Calculated maximum shift of a host atom and outward shift of the neighbours of point defects in crystals that contain lead

The table covers 9 point defects in crystals that contain lead. Each row gives the maximum shift of a host atom and outward shift of the neighbours as calculated with GFN1-xTB in tblite 0.8.0.

| crystal | crystal structure | defect | max. shift of a host atom (Å) | mean outward shift of neighbours (Å) |
|---|---|---|---|---|
| Si5PbC6 | Cm | Si vacancy (site 4 of 5), cell of 23 atoms | 1.0 | 0.22 |
| CdPb3Te2Se2 | R-3m | Te-on-Se antisite, cell of 32 atoms | 0.2 | 0.09 |
| CdPb3Te4 | R-3m | Pb-on-Te antisite (next to 6 Pb), cell of 32 atoms | 0.1 | 0.01 |
| PbSe | I4/mmm | Se vacancy, +1% biaxial strain in the (001) plane, cell of 31 atoms | 0.2 | -0.02 |
| Si4PbC5 | R3m | C vacancy (site 2 of 5), cell of 29 atoms | 0.4 | -0.04 |
| Ge7Pb | P3m1 | Ge vacancy (site 2 of 7), cell of 31 atoms | 0.1 | -0.12 |
| Si6SnPb | R3m | Si-on-Sn antisite, cell of 32 atoms | 0.3 | -0.16 |
| Si2Ge4SnPb | I-4 | Pb vacancy, cell of 31 atoms | 0.3 | -0.26 |
| Ru3PbO8 | Cmmm | O vacancy (next to 1 O, 1 Pb and 2 Ru), cell of 23 atoms | 0.8 | -0.29 |

In this table the outward shift of the neighbours and the maximum shift of a host atom show no clear relation. Of all entries, the Si vacancy in Si5PbC6 has the largest outward shift of the neighbours (0.22 Å), while the outward shift of the neighbours of the O vacancy in Ru3PbO8 is smallest (-0.29 Å).